Here are 6 crystals of space group Pca2_1, each with its Debye temperature, lattice parameter c and density as calculated using PET-OMat-S in UPET 0.3.1.

```
crystal  elastic Debye temperature (K)  c (Å)  density (g/cm³)
HfSe2                            242.5   6.50             8.04
MgZnSe2                          253.0   6.75             4.07
HfS2                             311.9   6.16             6.76
Al2SbAs                          319.3   6.91             3.91
MnPBr                            357.0   5.78             5.51
HfO2                             480.6   5.08            10.36
```

On the whole, crystals with a higher density have a smaller lattice parameter c, though the rule is not strict. One pair that breaks the pattern is HfSe2 and MnPBr. Although HfSe2 has a higher density (8.04 g/cm³, compared with 5.51 g/cm³ for MnPBr), its lattice parameter c is larger (6.50 Å, compared with 5.78 Å). The series HfO2 10.36 g/cm³, HfS2 6.76 g/cm³, HfSe2 8.04 g/cm³, in which only one element moves down its group, shows no steady trend in the density. If the table is split in two, the 3 crystals that contain hafnium average 8.39 g/cm³ in density, while the remaining ones average 4.50 g/cm³. HfO2 has the highest density in the table, 10.36 g/cm³, and Al2SbAs the lowest density, 3.91 g/cm³.